Below are 10 sheets that contain oxygen. For each, band gap and ionisation energy were calculated with r2SCAN+D3(BJ), using VASP. The crystal structures were relaxed beforehand with PBE+D3(BJ), a different method.

```
crystal            form  band gap (eV)  ionisation energy (eV)
SnO        single layer          3.392                     5.7
LaBiS2O        2 layers          0.846                     5.3
PbO        single layer          2.807                     4.9
Bi2S2O         2 layers          0.821                     5.1
SnPbO2         2 layers          1.931                     5.6
MgZnH4O4       2 layers          3.272                     4.1
SnO2           2 layers          2.784                     8.7
Na2SnH6O6      2 layers          4.362                     6.1
MgSn2O3        2 layers          1.339                     5.1
NdIO       single layer          1.638                     6.5
```

SnO2 has the highest ionisation energy in the table, 8.7 eV. The lowest ionisation energy belongs to MgZnH4O4, with 4.1 eV. Sorting by band gap gives no clear order in the ionisation energy. The band gap is almost equal for PbO (2.807 eV) and SnO2 (2.784 eV). The ionisation energy is not: 4.9 eV for PbO, 8.7 eV for SnO2.